Below you'll find 12 crystals of space group Pmmm with their Young's modulus and Fermi velocity. These are calculated values. The method was PBE, run in the unnamed plane-wave code.

```
crystal,Young's modulus (GPa),mean Fermi velocity (×10⁵ m/s)
Zn2NiPd,153.5,7.9
Zn2NiCu,112.6,6.6
HfWSiGe,182.9,5.4
TiTaSi2,189.5,5.0
TiNbSi2,166.7,4.5
ZrTiSi2,97.5,4.4
Mn2AlGa,191.9,4.3
FePd3,157.7,3.7
NiPtW2,257.0,3.5
Ti2AlGa,175.4,3.3
Ti2CdPb,111.1,3.0
VCoSi2,94.1,2.1
```

The Young's modulus of NiPtW2 is the highest here, 257.0 GPa. The Young's modulus of VCoSi2 is the lowest, 94.1 GPa. I see no clear relation between Young's modulus and Fermi velocity in this table. With 112.6 GPa and 111.1 GPa, Zn2NiCu and Ti2CdPb are close in Young's modulus. In Fermi velocity they are not, at 6.6 ×10⁵ m/s against 3.0 ×10⁵ m/s.